### Table: elastic constant C44, density and elastic constant C13 of crystals of space group P4mm

This table gives calculated values of the elastic constant C44, density and elastic constant C13 for 9 crystals of space group P4mm. All calculations were carried out with PET-OMAD-S in UPET.

| crystal | C44 (GPa) | density (g/cm³) | C13 (GPa) |
|---|---|---|---|
| CsKIBr | 3.82 | 3.405 | 2.9 |
| CsSc2AsC | 3.04 | 3.623 | 12.6 |
| CsLuScAsC | 1.87 | 4.881 | 13.7 |
| K2Ca2SbAs | 6.70 | 2.796 | 15.0 |
| RbTi2PC | 0.28 | 3.288 | 22.1 |
| SrHg2AsP | 0.28 | 7.220 | 27.8 |
| BaScAg2Sb4 | 27.47 | 7.220 | 43.3 |
| La2Al6AgAu | 47.62 | 6.061 | 58.9 |
| Mg3Ag13 | 51.62 | 9.093 | 78.5 |

Mg3Ag13 has the highest density in the table, at 9.093 g/cm³, whereas the lowest density belongs to K2Ca2SbAs, at 2.796 g/cm³. The density and the elastic constant C13 broadly move together. A crystal with a higher density will usually have a higher elastic constant C13, though not always. The trend does not hold everywhere. Compare CsKIBr and K2Ca2SbAs, with a density of 3.405 g/cm³ and 2.796 g/cm³ respectively. Although CsKIBr has the higher density, its elastic constant C13 of 2.9 GPa is lower than the 15.0 GPa found for K2Ca2SbAs. Of the crystals in the table, 3 contain silver. Their mean density is 7.458 g/cm³, whereas that of the rest is 4.202 g/cm³.